**Computed maximum shift of a host atom and defect formation energy for point defects in crystals that contain tellurium**

This table holds maximum shift of a host atom and defect formation energy for 17 point defects in crystals that contain tellurium, all calculated in SevenNet at the SevenNet-l3i5 level.

| crystal | crystal structure | defect | max. shift of a host atom (Å) | defect formation energy (eV) |
|---|---|---|---|---|
| MgTe | Imm2 | He interstitial, +0.5% biaxial strain in the (110) plane, cell of 33 atoms | 0.04 | 0.0 |
| Bi2Te2Se | – | Bi-on-Te antisite, sheet, cell of 35 atoms | 0.09 | 0.8 |
| LaMg2Te3F | P-6m2 | Mg vacancy, +1.6% biaxial strain in the (0001) plane, cell of 27 atoms | 0.17 | 2.2 |
| NiTe2 | Pa-3 | Te vacancy, cell of 23 atoms | 0.18 | 0.9 |
| Sn3Te2Se | P-3m1 | Te vacancy, cell of 23 atoms | 0.21 | 1.6 |
| Sb2TeSe2 | – | Se vacancy, sheet, cell of 34 atoms | 0.22 | 0.7 |
| LaTeCl | Pnma | Cl vacancy, cell of 23 atoms | 0.27 | 2.8 |
| Pb3Te2S | I4/mmm | Pb vacancy (next to 1 S and 5 Te), cell of 29 atoms | 0.36 | 0.9 |
| RuTeSe | Pmn2_1 | Se-on-Ru antisite, cell of 24 atoms | 0.45 | 1.8 |
| GeSn4Te5 | R-3m | O interstitial, cell of 31 atoms | 0.54 | -1.2 |
| SnPb4TeSe4 | R3m | Sn interstitial, cell of 31 atoms | 0.59 | 1.6 |
| BeCu2GeTe4 | I-4 | F interstitial, cell of 41 atoms | 0.84 | -2.5 |
| MgCd2Te2S | I-4m2 | H interstitial, cell of 31 atoms | 0.93 | 0.5 |
| Pt2TeSe3 | – | Pt vacancy (next to 3 Se and 3 Te), sheet, cell of 23 atoms | 1.14 | 1.8 |
| Bi2Sb2Te5Se | – | Se-on-Bi antisite (next to 1 Se and 5 Te), sheet, cell of 20 atoms | 1.24 | 0.9 |
| CdTe | zinc blende | Te interstitial, cell of 33 atoms | 1.44 | 2.3 |
| AgAuTe4 | P2/c | Te interstitial, cell of 25 atoms | 2.48 | 0.9 |

The Cl vacancy in LaTeCl has the highest defect formation energy, 2.8 eV. The F interstitial in BeCu2GeTe4 has the lowest, -2.5 eV. Sorting by defect formation energy gives no recognisable pattern in maximum shift of a host atom. Defects here carry no charge. Energies are given for atoms exchanged with the pure elements.